We worked through 8 single layers in MACE, computing the mean nearest-neighbour distance and in-plane Young's modulus of each with MACE-MPA-0, and the results went into the table below.

```
crystal    mean nearest-neighbour distance (Å)  in-plane Young's modulus (N/m)
CaO                                     2.3521                             129
TiS2                                    2.4362                              85
HfS2                                    2.5509                              79
ZrS2                                    2.5777                              71
Al2TeSe                                 2.5618                              48
SrIF                                    2.8425                              43
As                                      2.5047                              40
BaSr3I4F4                               2.8574                              39
```

We saw mean nearest-neighbour distance run against in-plane Young's modulus in the main, so that a higher in-plane Young's modulus usually went with a smaller mean nearest-neighbour distance. Take ZrS2 and As. ZrS2 had a higher in-plane Young's modulus (71 N/m vs. 40 N/m) but a larger mean nearest-neighbour distance (2.5777 Å vs. 2.5047 Å), which went against the trend.